Calculated values of gap between filled and empty levels and defect formation energy for point defects in crystals that contain oxygen

Using VASP with r2SCAN, I obtained the gap between filled and empty levels and defect formation energy of 8 point defects in crystals that contain oxygen, listed in the table below.

```
crystal     crystal structure                                             defect  gap between filled and empty levels (eV)  defect formation energy (eV)
ZrTi2Pb3O9               Pmm2  Zr-on-Pb antisite (site 1 of 2), cell of 30 atoms                                       0.1                        -2.447
YNbO4                    P2/c                  Cu interstitial, cell of 25 atoms                                       0.2                         4.112
Al2O3                     R3m          O vacancy (site 3 of 3), cell of 34 atoms                                       4.0                         1.970
Ta2O5                    Cmmm                   C interstitial, cell of 29 atoms                                       2.2                         3.750
Na3LiAl4O8                 C2          O vacancy (site 3 of 4), cell of 31 atoms                                       3.3                         6.604
K6Si2O7                P2_1/c          K vacancy (site 1 of 3), cell of 29 atoms                                       0.0                         3.939
Mg4ZrHfO8                C2/m  Hf-on-Mg antisite (4-fold site), cell of 28 atoms                                       0.3                         2.210
ZnCdO2                   P3m1                       Cd vacancy, cell of 35 atoms                                       0.0                         5.201
```

I could not identify a clear trend linking the gaps between filled and empty levels to the defect formation energies in this set.

Each defect is neutral. Atoms added or removed are exchanged with the pure elements, and the energies are given on that basis.